# Calculated mean nearest-neighbour distance and minimum direct gap of films with (001) faces that contain fluorine

For 7 films with (001) faces that contain fluorine, the mean nearest-neighbour distance and minimum direct gap were calculated in GPAW 26.7.0 at the PBE level and are listed in the table.

```
crystal       crystal structure                     film  mean nearest-neighbour distance (Å)  minimum direct gap (eV)
HfNF(001)                   P-1                    5.3 Å                                 2.03                     2.26
K3Ag2F5(001)                  –  14 Å, Ag at the surface                                 2.55                     2.60
Cs2CdF4(001)             I4/mmm                    7.4 Å                                 2.51                     4.60
Rb2K3F5(001)                  –  14 Å, Rb at the surface                                 2.71                     4.81
KF(001)                       –   14 Å, K at the surface                                 2.69                     5.17
MgF2(001)                  Pa-3                    7.5 Å                                 1.96                     5.40
NaF(001)              rock salt                    7.0 Å                                 2.34                     5.58
```

Across the table the mean nearest-neighbour distance ranges from 1.96 Å for MgF2(001) to 2.71 Å for Rb2K3F5(001). The minimum direct gap varies without a clear pattern when the crystals are ordered by mean nearest-neighbour distance.